# Crystals of the Cu3Au type: densities

Here you will find calculated values of the densities for 11 crystals of the Cu3Au type. The calculations were done with PBE in the unnamed code. The mean atomic mass depends only on the formula and is listed for reference, not as a calculated result.

```
crystal	density (g/cm³)	mean atomic mass (u)
W3Ge	16.40	156.0
IrSn3	10.23	137.1
Y3W	7.24	112.6
Sn3C	6.84	92.0
KRh3	8.45	87.0
Ca3Bi	4.09	82.3
PbP3	6.31	75.0
KAs3	4.94	66.0
BAs3	5.80	58.9
BeAs3	5.61	58.4
NbSi3	5.01	44.3
```

W3Ge has the highest density in this set, 16.40 g/cm³, while Ca3Bi has the lowest, 4.09 g/cm³. Crystals with a higher mean atomic mass mostly have a higher density as well, though not in every case. Ca3Bi and BAs3 go against this tendency. The mean atomic mass of Ca3Bi (82.3 u) is higher than that of BAs3 (58.9 u), yet its density (4.09 g/cm³) is lower than the density of BAs3 (5.80 g/cm³). Although the atoms of Ca3Bi are heavier, Ca3Bi has the lower density. This is because each atom occupies more space: 33.4 Å³, compared with 16.9 Å³ in BAs3.